Values of mean nearest-neighbour distance and formation energy were computed with PBEsol in VASP for 11 crystals of space group P2/m. They are listed below.

```
crystal,mean nearest-neighbour distance (Å),formation energy (eV/atom)
GaIn3Cu4O8,1.90,-1.2192
Zr4Si3Ge,2.72,-0.6548
SnPbPCl,2.87,-0.3985
Zr6HfTiN8,2.24,-1.9541
WMo3N4,2.16,-0.5825
Al6Co2RhRu3,2.51,-0.7115
Zr3GeO8,2.00,-3.0200
FeRuTe4,2.54,-0.2975
TaSbSe5,2.56,-0.1055
Sc4Al3InN8,2.14,-1.4017
Y6ScBN8,2.26,-1.3520
```

TaSbSe5 has the highest formation energy (-0.1055 eV/atom) and Zr3GeO8 the lowest (-3.0200 eV/atom). The mean nearest-neighbour distance and the formation energy tend to increase together: crystals with a larger mean nearest-neighbour distance mostly have a higher formation energy. This does not hold for Zr6HfTiN8 and GaIn3Cu4O8: Zr6HfTiN8 has the larger mean nearest-neighbour distance of the two, 2.24 Å compared with 1.90 Å, while its formation energy of -1.9541 eV/atom is lower than the -1.2192 eV/atom of GaIn3Cu4O8. Zr4Si3Ge and FeRuTe4 form another exception. Although Zr4Si3Ge has a larger mean nearest-neighbour distance than FeRuTe4 (2.72 Å and 2.54 Å), the formation energy of Zr4Si3Ge (-0.6548 eV/atom) is lower than that of FeRuTe4 (-0.2975 eV/atom). Of the crystals in the table, 3 contain zirconium. Their mean formation energy is -1.8763 eV/atom, while that of the others is -0.7586 eV/atom.